Table of minimum direct gaps for crystals that contain iodine

Below you'll find 6 crystals that contain iodine with their minimum direct gaps. These are calculated values. The method was TPSS, run in VASP 6.6.1. Before these calculations, the structures were relaxed with r2SCAN. Mean atomic mass needs no calculation here. The formula alone gives it.

```
crystal,structure,minimum direct gap (eV),mean atomic mass (u)
NaI,rock salt,4.0,75
TlCdI3,Cmcm,2.3,139
TlGeI3,Cmcm,1.8,132
CsScI4,Cmmm,1.8,114
Cs2ZrI6,Fm-3m,1.9,124
CsAsI4,Cmmm,1.1,119
```

Knowing the minimum direct gap of a crystal here tells you little about its mean atomic mass. The 3 crystals that contain caesium have a mean minimum direct gap of 1.6 eV. The others average 2.7 eV. The minimum direct gap ranges from 1.1 eV for CsAsI4 to 4.0 eV for NaI.